The table below lists the effective electron mass and volume per atom of 16 crystals of four elements, all calculated at the vdW-DF-cx level with SIESTA 5.4.2.

| crystal | structure | electron mass (mₑ) | volume per atom (Å³) |
|---|---|---|---|
| LaSc2AlO6 | R3 | 3.38 | 11.5 |
| Mg2Cd3Hg3S8 | P222 | 0.12 | 25.0 |
| K4ZnHgCl8 | Pm | 0.82 | 29.3 |
| LiNbSe2O7 | Cmcm | 0.88 | 13.2 |
| Zn3TeSeS | Cm | 0.11 | 23.9 |
| Rb4ZnHgCl8 | Pm | 0.81 | 31.2 |
| Rb2NaRhF6 | Fm-3m | 1.95 | 15.3 |
| ZnGa4CdO8 | F-43m | 0.21 | 11.2 |
| CsYHgS3 | Cmcm | 0.33 | 27.5 |
| ZnCdSeS | R3m | 0.11 | 24.2 |
| KLaSn2O6 | P4/mmm | 0.17 | 13.8 |
| ScGaCu2O4 | P-3m1 | 0.45 | 11.9 |
| Al2GaInO6 | R3 | 0.28 | 10.0 |
| HfGeSn2O8 | Immm | 0.22 | 12.0 |
| Mg2Cd3Te4Se | R3m | 0.11 | 32.7 |
| ZrGe2SnO8 | P-1 | 0.29 | 10.3 |

As far as these crystals are concerned, the volume per atom and the effective electron mass seem to vary independently. At 32.7 Å³, the volume per atom of Mg2Cd3Te4Se is the largest in the table, whereas that of Al2GaInO6, at 10.0 Å³, is the smallest.